For each of 9 sheets that contain selenium, the table gives ionisation energy, electron affinity and band gap. These are LAK results obtained with VASP. Before these calculations, all structures had been relaxed with r2SCAN+D3(BJ).

| crystal | form | ionisation energy (eV) | electron affinity (eV) | band gap (eV) |
|---|---|---|---|---|
| ZrSn3Se8 | 2 layers | 6.436 | 5.58 | 0.9 |
| Sn2Se3S | single layer | 6.401 | 5.02 | 1.4 |
| ZrSeS | single layer | 6.278 | 5.19 | 1.1 |
| ZrPtSn2Se8 | 2 layers | 6.136 | 5.27 | 0.9 |
| ZrHf4Se10 | 2 layers | 5.942 | 4.93 | 1.0 |
| GaSe | parallel, Se over Ga | 5.781 | 3.38 | 2.4 |
| W2TeSe3 | 2 layers | 5.259 | 3.86 | 1.4 |
| Sb2Te2Se | single layer | 5.040 | 4.12 | 0.9 |
| Sb4Te5Se | 2 layers | 4.671 | 4.10 | 0.6 |

Crystals with a larger electron affinity mostly have a higher ionisation energy as well. Against the tendency: electron affinity 5.27 eV for ZrPtSn2Se8 and 5.02 eV for Sn2Se3S, ionisation energy 6.136 eV and 6.401 eV. The ionisation energy of ZrPtSn2Se8 is thus lower despite its larger electron affinity. The mean electron affinity is 5.24 eV among the 4 crystals that contain zirconium and 4.10 eV among the others.